## Crystals of space group R3m and their calculated volume per atom and density

Listed below are the volume per atom and density of 8 crystals of space group R3m. The numbers come from calculations with PBE as the method and Quantum ESPRESSO 7.5 as the code. No calculation enters the mean atomic mass, which follows from the composition given by each formula.

| crystal | mean atomic mass (u) | volume per atom (Å³) | density (g/cm³) |
|---|---|---|---|
| Au2IBr | 150.2 | 32.78 | 7.6 |
| Cd3Hg2Te5 | 137.6 | 36.42 | 6.3 |
| B2SbAs | 54.6 | 16.17 | 5.6 |
| GaIn3Sb2As2 | 100.9 | 31.36 | 5.3 |
| BaZrO2 | 65.1 | 20.89 | 5.2 |
| MgZn3CdTe5 | 97.1 | 31.79 | 5.1 |
| Mg2Zn3O5 | 32.5 | 12.27 | 4.4 |
| SiC | 20.0 | 10.49 | 3.2 |

No crystal here exceeds Cd3Hg2Te5 in volume per atom, which reaches 36.42 Å³, and none falls below SiC, which comes to 10.49 Å³. The mean atomic mass and the volume per atom move mostly in the same direction: a higher mean atomic mass usually goes with a larger volume per atom. The tendency does not hold for Au2IBr compared with Cd3Hg2Te5. With 150.2 u its mean atomic mass is higher than the 137.6 u of Cd3Hg2Te5, while its volume per atom of 32.78 Å³ is smaller than 36.42 Å³.